Crystals that contain silicon: calculated mean nearest-neighbour distance, band gap and density

For this exercise we take 11 crystals that contain silicon and tabulate their mean nearest-neighbour distance, band gap and density, values that were calculated with PBE+D3 using SIESTA 5.4.2. The mean atomic mass in the table is not a result of the calculations but follows directly from the formula.

```
crystal           mean nearest-neighbour distance (Å)  band gap (eV)  density (g/cm³)  mean atomic mass (u)
ZnSiN2 (Pna2_1)                                 1.823            3.6             4.84                 30.37
SiS2 (P2_1/c)                                   2.160            2.8             2.21                 30.74
Si2SnS5O (P1)                                   2.026            1.5             2.91                 39.02
Cd2SiO4 (Pbam)                                  1.959            1.0             6.79                 45.27
Si2SnO6 (C2)                                    1.678            3.1             3.65                 30.10
SiO2 (P3_121)                                   1.634            5.8             2.71                 20.03
SiS2 (Ibam)                                     2.165            2.5             2.08                 30.74
Zn2SiGeN4 (Pc)                                  1.861            2.6             5.38                 35.94
Si2GeSnO8 (Cmmm)                                1.843            1.8             5.41                 31.29
Cu2HgSiSe4 (I-4)                                2.407            0.2             6.04                 83.96
SiC (R3m)                                       1.897            1.8             3.16                 20.05
```

The mean atomic mass and the band gap tend to move in opposite directions: where the mean atomic mass is higher, the band gap is usually smaller. A case that runs against it is SiS2 (P2_1/c), whose mean atomic mass of 30.74 u exceeds the 20.05 u of SiC, while its band gap of 2.8 eV is larger than the value for SiC, 1.8 eV.

Although the mean atomic mass of SiO2 (20.03 u) is close to that of SiC (20.05 u), the two crystals differ clearly in band gap, with 5.8 eV and 1.8 eV. Of all the crystals in the table, SiO2 has the largest band gap, 5.8 eV, and Cu2HgSiSe4 the smallest, 0.2 eV.